Formation energy, band gap and lattice parameter a of crystals with the half-Heusler structure from calculation

The following table reports calculated formation energy, band gap and lattice parameter a for 8 crystals with the half-Heusler structure, obtained with PBE in the unnamed plane-wave code.

| crystal | formation energy (eV/atom) | band gap (eV) | a (Å) |
|---|---|---|---|
| LiAgO | -0.6439 | 0.00 | 5.4088 |
| NiSiC | 0.8481 | 0.00 | 5.0617 |
| YHF | -1.9363 | 0.00 | 5.4231 |
| ScHF | -1.7942 | 0.00 | 5.0945 |
| NbFeSb | -0.3452 | 0.53 | 5.9581 |
| CeTeO | -1.2064 | 0.70 | 6.7427 |
| CeSeO | -1.8414 | 0.95 | 6.3263 |
| CeSO | -2.1598 | 1.12 | 6.1063 |

Along the series CeSO 1.12 eV, CeSeO 0.95 eV, CeTeO 0.70 eV, in which a single element is replaced by the next member down its group, the band gap decreases at every step. The band gap and the lattice parameter a are positively correlated: where the band gap is larger, the lattice parameter a is usually larger too.

For CeSO and CeTeO the trend is reversed: CeSO has the larger band gap of the two (1.12 eV against 0.70 eV), while its lattice parameter a is smaller (6.1063 Å against 6.7427 Å). For the 3 crystals that contain cerium, we obtain a mean band gap of 0.92 eV, while the rest average 0.11 eV.